### A table of maximum atomic spin moment and maximum gap near the Fermi level for point defects in crystals that contain titanium

Using VASP with PBEsol, the maximum atomic spin moment and maximum gap near the Fermi level were calculated for 6 point defects in crystals that contain titanium, and the table below gives the values.

| crystal | crystal structure | defect | max. spin moment of an atom (μB) | max. gap near the Fermi level (eV) |
|---|---|---|---|---|
| ZrTiO4 | C2/m | N-doped, cell of 36 atoms | 0.5 | 1.6 |
| TiWO5 | Cc | Nb-doped, cell of 28 atoms | 0.2 | 2.0 |
| SrTiO3 | I4/mcm | 16.7% Br | 0.4 | 3.1 |
| SrLiTiH6 | F-43m | Li vacancy, cell of 35 atoms | 0.6 | 1.1 |
| ZrTiPb2O6 | I4mm | 8.33% N | 0.4 | 1.7 |
| HfTiV2O8 | Cm | V vacancy (5-fold site), cell of 35 atoms | 0.7 | 1.5 |

A tendency can be seen for the maximum atomic spin moment to be smaller in crystals whose maximum gap near the Fermi level is larger. Compared with Nb-doped TiWO5, SrTiO3 with 16.7% Br has the larger maximum gap near the Fermi level (3.1 eV against 2.0 eV). Even so, its maximum atomic spin moment is larger: 0.4 μB against 0.2 μB.